**Table of band gaps for crystals that contain oxygen**

We calculated the band gaps of 8 crystals that contain oxygen with PBEsol. The calculations were run in GPAW 26.7.0. The results are in the table. The mean atomic mass is fixed by the formula. The calculations do not change it.

```
crystal             mean atomic mass (u)  band gap (eV)
ScAlO3 (R3)                           24          4.331
CdSO4 (Cmcm)                          35          3.027
Ca2TiGeO6 (P4/mmm)                    30          1.921
BaTiO3 (P6_3/mmc)                     47          1.792
YCrO3 (Pnma)                          38          0.969
CrWMoO9 (P2/m)                        40          0.000
MnWO4 (Cmmm)                          50          0.000
LaCuO3 (R-3c)                         50          0.000
```

The band gap and the mean atomic mass tend to move in opposite directions. A crystal with a larger band gap usually has a lower mean atomic mass. The trend does not hold for CdSO4 and Ca2TiGeO6. CdSO4 has a band gap of 3.027 eV and Ca2TiGeO6 one of 1.921 eV. Still, the mean atomic mass of CdSO4 is higher: 35 u against 30 u. The band gaps here come from PBEsol. These are usually smaller than measured band gaps.